The table lists the densities of states near the Fermi level of 10 crystals that contain zirconium, calculated with r2SCAN in VASP. Each structure had first been relaxed with PBE. The mean atomic mass is fixed by the formula and does not depend on the calculations.

| crystal | mean atomic mass (u) | DOS within 0.2 eV of the Fermi level (states/eV per atom) |
|---|---|---|
| Zr3CN (R3c) | 60 | 0.748 |
| ZrVN (Pmn2_1) | 52 | 0.569 |
| ZrTiN (Cmmm) | 51 | 0.487 |
| ZrAlNi (P-62m) | 59 | 0.470 |
| ZrTi3Si2Ge2 (Pmm2) | 55 | 0.437 |
| ZrHf2Nb2N5 (R-3m) | 70 | 0.357 |
| ZrTaNbSe6 (P3m1) | 93 | 0.331 |
| ZrWC (P3m1) | 96 | 0.319 |
| ZrTaC2 (P4/mmm) | 74 | 0.269 |
| ZrHfC2 (P4/mmm) | 73 | 0.118 |

- Where the density of states near the Fermi level is higher, the mean atomic mass is mostly lower.
- Zr3CN and ZrTiN run against this: Zr3CN has the higher density of states near the Fermi level (0.748 states/eV per atom against 0.487 states/eV per atom), yet its mean atomic mass is higher, 60 u against 51 u.
- Splitting the table, the 4 crystals that contain nitrogen give a mean density of states near the Fermi level of 0.540 states/eV per atom, and the rest give 0.324 states/eV per atom.